The table below lists minimum direct gap, electron affinity and mean nearest-neighbour distance for 8 sheets that contain boron. All values were calculated at the rev-vdW-DF2 level with VASP.

```
crystal,form,minimum direct gap (eV),electron affinity (eV),mean nearest-neighbour distance (Å)
B2O3,4 layers,5.180,2.64,1.374
BN,"turned 180°, B over B",4.099,1.93,1.449
InB2N3,single layer,3.008,2.41,1.567
B3P2N,single layer,0.919,3.63,1.596
B2AsN,single layer,1.158,4.17,1.600
BP,"turned 180°, B over B",0.448,4.92,1.853
BAs,single layer,0.778,4.28,1.956
BSb,single layer,0.359,4.32,2.156
```

A larger mean nearest-neighbour distance mostly goes with a smaller minimum direct gap in this set. The tendency does not hold for B2AsN compared with B3P2N. With a larger mean nearest-neighbour distance (1.600 Å, against 1.596 Å for B3P2N), B2AsN has a larger minimum direct gap, 1.158 eV against 0.919 eV.